For 11 crystals of space group P-4m2, the table gives the elastic constant C11, density and lattice parameter a as we calculate them with PBE+D3(BJ), using VASP.

| crystal | C11 (GPa) | density (g/cm³) | a (Å) |
|---|---|---|---|
| SiGeS4 | 161.3 | 2.99 | 3.4123 |
| MgHgI4 | 30.4 | 5.09 | 4.3533 |
| ZnHgI4 | 36.9 | 5.67 | 4.2546 |
| CdIBr | 32.1 | 4.82 | 4.2924 |
| HgIBr | 31.4 | 6.16 | 4.3342 |
| CuIBr | 37.6 | 5.32 | 3.8054 |
| SiPbS4 | 119.2 | 4.31 | 3.5834 |
| Al2SbAs | 114.6 | 4.03 | 4.1807 |
| HgICl | 33.5 | 5.91 | 4.3505 |
| CdHgI4 | 30.2 | 5.64 | 4.4006 |
| Al2BiAs | 103.1 | 5.17 | 4.2452 |

The elastic constant C11 ranges from 30.2 GPa for CdHgI4 to 161.3 GPa for SiGeS4. As a tendency, the table pairs a higher elastic constant C11 with a smaller lattice parameter a. Al2SbAs and CuIBr go against this tendency. The elastic constant C11 of Al2SbAs is higher (114.6 GPa against 37.6 GPa), yet its lattice parameter a is larger (4.1807 Å against 3.8054 Å). The mean elastic constant C11 comes to 33.2 GPa for the 7 crystals that contain iodine and to 124.5 GPa for the others.